Results for crystals of four elements: effective electron mass and formation energy

VASP was used to calculate effective electron mass and formation energy at the PBEsol level for 11 crystals of four elements, and the table reports the values obtained.

| crystal | electron mass (mₑ) | formation energy (eV/atom) |
|---|---|---|
| Cs2Ge2I3Cl3 (P-4m2) | 0.10 | -1.1583 |
| AlGaIn3P5 (Imm2) | 0.10 | -0.2987 |
| Mg2AlAgS4 (Ama2) | 0.23 | -1.0654 |
| LuGa2InO6 (R3) | 0.26 | -2.3087 |
| Zn2SbAsO7 (C2/m) | 0.26 | -1.3638 |
| Sc2Zn2CdO6 (R3m) | 0.31 | -2.2971 |
| CaGeSnO5 (C2/c) | 0.34 | -2.1977 |
| K3TaNb2O9 (Amm2) | 0.45 | -2.6830 |
| CaH12Cl2O6 (P321) | 0.45 | -1.3159 |
| Ba3ZrHf2O9 (P-3m1) | 0.46 | -3.4591 |
| Ba3HfTiO7 (I4mm) | 0.67 | -3.2808 |

In general, where the formation energy is higher, the effective electron mass is smaller. CaH12Cl2O6 and LuGa2InO6 deviate from this tendency. CaH12Cl2O6 has the higher formation energy of the two (-1.3159 eV/atom against -2.3087 eV/atom), yet its effective electron mass is larger than that of LuGa2InO6 (0.45 mₑ against 0.26 mₑ). The 8 crystals that contain oxygen have a mean formation energy of -2.3633 eV/atom. The others have a mean of -0.8408 eV/atom.